Calculated lattice parameter c, lattice parameter b and Fermi velocity of crystals of space group Cmme

The table below lists the lattice parameter c, lattice parameter b and Fermi velocity of 6 crystals of space group Cmme. All values were calculated with PBEsol in CP2K 2026.2.

```
crystal   c (Å)   b (Å)  mean Fermi velocity (×10⁵ m/s)
AgW      9.3146  4.4532                            5.86
NbW      9.1381  4.5342                            6.39
TaW      9.0327  4.5856                            5.97
WMo      8.8872  4.4586                            7.16
AlW      8.8743  4.4157                            5.04
CuW      8.2580  4.2007                            5.72
```

The Fermi velocity spans from 5.04 ×10⁵ m/s for AlW to 7.16 ×10⁵ m/s for WMo. Crystals with a larger lattice parameter b tend to have a higher Fermi velocity as well. The lattice parameter b of TaW is larger than that of WMo, 4.5856 Å compared with 4.4586 Å, and still its Fermi velocity is lower: 5.97 ×10⁵ m/s for TaW, 7.16 ×10⁵ m/s for WMo.